## The net spin moment per atom and band gap of crystals of space group C2/c

Below you will find 11 crystals of space group C2/c. Their net spin moment per atom and band gap were calculated with PBE, and GPAW was the program used.

| crystal | net moment per atom (μB) | band gap (eV) |
|---|---|---|
| NaTiSi2O6 | 0.1 | 0.18 |
| CaCo2O4 | 0.0 | 0.00 |
| CsFeTe2 | 0.0 | 0.35 |
| Cr2F5 | 1.0 | 0.28 |
| KFeSe2 | 0.7 | 0.00 |
| KCrS2 | 0.0 | 0.21 |
| KFeTe2 | 0.0 | 0.26 |
| CdNiSi2O6 | 0.2 | 1.62 |
| Fe4B3 | 0.9 | 0.00 |
| CoH2SeO5 | 0.3 | 0.52 |
| KFeS2 | 0.0 | 0.58 |

Comparing net spin moment per atom and band gap in this table, no clear relation between the two appears. No steady trend appears in KFeS2 0.0 μB, KFeSe2 0.7 μB, KFeTe2 0.0 μB. Going down the group for the one element that changes, the net spin moment per atom goes up at some steps and down at others.